The table below lists the effective electron mass and volume per atom of 14 crystals of space group Pmm2, all calculated with PBEsol in GPAW.

| crystal | electron mass (mₑ) | volume per atom (Å³) |
|---|---|---|
| CaMgAsI | 0.202 | 35.8 |
| Mg8Te7Se | 0.185 | 32.3 |
| Al2GaInSb4 | 0.124 | 30.1 |
| Cd4TeSeS2 | 0.067 | 27.6 |
| Cd4TeS3 | 0.081 | 26.7 |
| Al4SbAsP2 | 0.269 | 23.0 |
| Al5InAs4P2 | 0.301 | 22.9 |
| Si4Ge3Sn | 0.270 | 22.7 |
| Al4As3P | 0.297 | 22.3 |
| ZnCdSnO3 | 0.393 | 17.0 |
| Ba3SrSn4O12 | 0.264 | 13.8 |
| Na2TaNbO6 | 0.447 | 12.3 |
| Hf3GeO8 | 0.446 | 10.8 |
| TiSi2Ge4SnO16 | 1.095 | 9.5 |

The effective electron mass ranges from 0.067 mₑ for Cd4TeSeS2 up to 1.095 mₑ for TiSi2Ge4SnO16. The effective electron mass and the volume per atom broadly move in opposite directions here, with a larger effective electron mass typically paired with a smaller volume per atom. One exception to this is Al5InAs4P2, which has a larger effective electron mass than Ba3SrSn4O12 (0.301 mₑ against 0.264 mₑ), yet its volume per atom of 22.9 Å³ is larger than the 13.8 Å³ of Ba3SrSn4O12. Likewise, CaMgAsI has a larger effective electron mass than Cd4TeSeS2, with 0.202 mₑ against 0.067 mₑ, and still its volume per atom of 35.8 Å³ is larger than the 27.6 Å³ found for Cd4TeSeS2. Taken as a group, the 3 crystals that contain germanium have a mean effective electron mass of 0.604 mₑ, the others one of 0.239 mₑ.